Calculated density and mean nearest-neighbour distance for elemental crystals

I calculated the density and mean nearest-neighbour distance of 6 elemental crystals with revPBE+D3, using GPAW 26.7.0, and collected the results in the following table.

| crystal | structure | density (g/cm³) | mean nearest-neighbour distance (Å) |
|---|---|---|---|
| K | bcc | 0.9 | 4.5409 |
| Se | P3_121 | 5.1 | 2.4232 |
| Te | P3_121 | 6.4 | 2.8812 |
| In | Pm-3m | 6.5 | 3.0782 |
| Sb | Pm-3m | 6.9 | 3.0878 |
| Bi | Pm-3m | 10.1 | 3.2470 |

Sorting the crystals by density did not bring them into any recognisable order of mean nearest-neighbour distance. At the top end, the mean nearest-neighbour distance of K was 4.5409 Å. At the bottom end was Se, with a mean nearest-neighbour distance of 2.4232 Å.